**Calculated basal-plane Drude plasma energy and density of states near the Fermi level of crystals that contain antimony**

This page collects basal-plane Drude plasma energy and density of states near the Fermi level for 7 crystals that contain antimony. All values come from r2SCAN calculations in the unnamed plane-wave code.

```
crystal,basal-plane Drude plasma energy (eV),DOS within 0.2 eV of the Fermi level (states/eV per atom)
Zr2AlSb3 (P-4m2),4.466,0.337
AuPd2SnSb (P3m1),5.602,0.362
In2Au2SnSb (P-4m2),6.081,0.377
NiAuSnSb (P3m1),6.439,0.412
InAgAu2Sb (P3m1),6.543,0.369
Al2SbP (R-3m),6.715,0.332
Cu2SnSb (P-6m2),7.487,0.369
```

NiAuSnSb shows the highest density of states near the Fermi level in the table, at 0.412 states/eV per atom, while Al2SbP has the lowest, at 0.332 states/eV per atom. Across the table, basal-plane Drude plasma energy and density of states near the Fermi level vary without a clear pattern between them. Averaging the density of states near the Fermi level gives 0.380 states/eV per atom over the 4 crystals that contain tin and 0.346 states/eV per atom over the others. The calculations do not establish that each crystal can be made, and a few of them exist only on paper.